### Calculated minimum direct gap and ionisation energy of films that contain aluminium

For 11 films that contain aluminium I calculated the minimum direct gap and ionisation energy with PBEsol, using PySCF, and the following table sets out the results. These values rest on structures that had already been relaxed, using PBE rather than the present method.

| crystal | crystal structure | film | minimum direct gap (eV) | ionisation energy (eV) |
|---|---|---|---|---|
| Al5Sb2As3(110) | – | 10 Å, Sb at the surface | 1.0 | 4.7 |
| Al3SbAs2(110) | – | 12 Å, Sb at the surface | 1.0 | 4.7 |
| InAlSb2(11-20) | R3m | 9.1 Å | 1.0 | 4.8 |
| AlGa2SbP2(100) | I-4m2 | 4.1 Å | 0.9 | 4.8 |
| Al5SbAs3P(010) | Imm2 | 8.2 Å | 1.1 | 4.9 |
| Al2SbAs(11-20) | R3m | 8.5 Å | 1.2 | 5.0 |
| AlCuTe2(110) | I-42d | 8.6 Å | 1.2 | 5.0 |
| AlIn4Sb3As2(11-20) | R3m | 4.5 Å | 1.5 | 5.0 |
| AlBSbAs(11-20) | R3m | 3.9 Å | 1.3 | 5.4 |
| AlAs(110) | zinc blende | 8.1 Å | 1.6 | 5.4 |
| AlP(110) | zinc blende | 9.7 Å | 1.2 | 5.7 |

- At one end of the range in minimum direct gap stands AlAs(110) with 1.6 eV, at the other AlGa2SbP2(100) with 0.9 eV.
- Broadly, I see minimum direct gap and ionisation energy rising and falling together here, in the sense that a larger minimum direct gap tends to come with a higher ionisation energy.
- Compare AlIn4Sb3As2(11-20) and AlP(110). The minimum direct gap is 1.5 eV for AlIn4Sb3As2(11-20) and 1.2 eV for AlP(110), the ionisation energy 5.0 eV and 5.7 eV. Here the crystal with the larger minimum direct gap has the lower ionisation energy, contrary to the trend.
- Another exception I want to point out is Al5Sb2As3(110) against AlGa2SbP2(100): Al5Sb2As3(110) has the larger minimum direct gap (1.0 eV versus 0.9 eV), but its ionisation energy of 4.7 eV is lower than the 4.8 eV of AlGa2SbP2(100).
- The mean minimum direct gap is 1.1 eV for the 8 crystals that contain antimony and 1.3 eV for all others.